# Volume per atom and minimum direct gap of crystals of three elements from calculation

We calculate the volume per atom and minimum direct gap of 7 crystals of three elements with PBE+rVV10L, using VASP, and collect the results in the table below. The mean atomic mass is not a result of the calculations. It follows directly from the formula.

| crystal | volume per atom (Å³) | mean atomic mass (u) | minimum direct gap (eV) |
|---|---|---|---|
| Ga3InTe4 (P3m1) | 32.29 | 104.30 | 0.3 |
| Mo2TeSe3 (P3m1) | 21.87 | 92.74 | 1.1 |
| FeSeS (Pmn2_1) | 14.94 | 55.63 | 1.0 |
| Ca3BN3 (P4/mmm) | 14.63 | 24.72 | 0.5 |
| SrTiO3 (R3m) | 12.20 | 36.70 | 2.4 |
| ZnGeO3 (R-3) | 10.31 | 37.20 | 2.2 |
| Si3GeO8 (C2/m) | 8.38 | 23.74 | 3.6 |

In general, a larger minimum direct gap goes with a smaller volume per atom in this table. Mo2TeSe3 and Ca3BN3 go against the tendency. The minimum direct gap of Mo2TeSe3 is larger (1.1 eV, compared with 0.5 eV), and still its volume per atom is larger: 21.87 Å³ compared with 14.63 Å³. Averaged over the 3 crystals that contain oxygen, the minimum direct gap comes to 2.7 eV. The other crystals give a mean of 0.7 eV. The minimum direct gap ranges from 0.3 eV for Ga3InTe4 up to 3.6 eV for Si3GeO8.